Calculations with SevenNet-0, run in SevenNet 0.13.0, gave the surface energy and mean nearest-neighbour distance of 16 films with (0001) faces, which are listed in the table.

```
crystal,crystal structure,film,surface energy (J/m²),mean nearest-neighbour distance (Å)
La2O3(0001),P-3m1,6.2 Å,0.67,2.424
Ni3Sn(0001),P6_3/mmc,8.4 Å,1.21,2.529
AlGaO3(0001),R-3,17.7 Å,0.90,1.884
K2O(0001),P-3,13.6 Å,-0.20,2.649
Ag(0001),P6_3/mmc,7.2 Å,0.74,2.944
TaGe2(0001),P6_222,6.7 Å,1.17,2.670
Co3Ru(0001),P6_3/mmc,6.0 Å,1.99,2.501
Sc3Al(0001),P6_3/mmc,9.9 Å,1.11,3.047
Zr(0001),P6/mmm,5.2 Å,1.49,2.847
Ni(0001),hcp,12.3 Å,1.66,2.475
Co(0001),hcp,18.1 Å,1.82,2.470
Au(0001),hcp,21.9 Å,0.69,2.939
NbMo2(0001),CdI2 type,11.2 Å,3.13,2.624
SnO2(0001),P3_121,6.4 Å,0.70,1.999
Ru3Re(0001),P6_3/mmc,8.7 Å,2.56,2.576
Sc2O3(0001),P-3m1,5.6 Å,0.40,2.130
```

The values did not reveal any clear link between the mean nearest-neighbour distance and the surface energy. NbMo2(0001) gave the highest surface energy of all the crystals listed (3.13 J/m²), and K2O(0001) gave the lowest surface energy (-0.20 J/m²).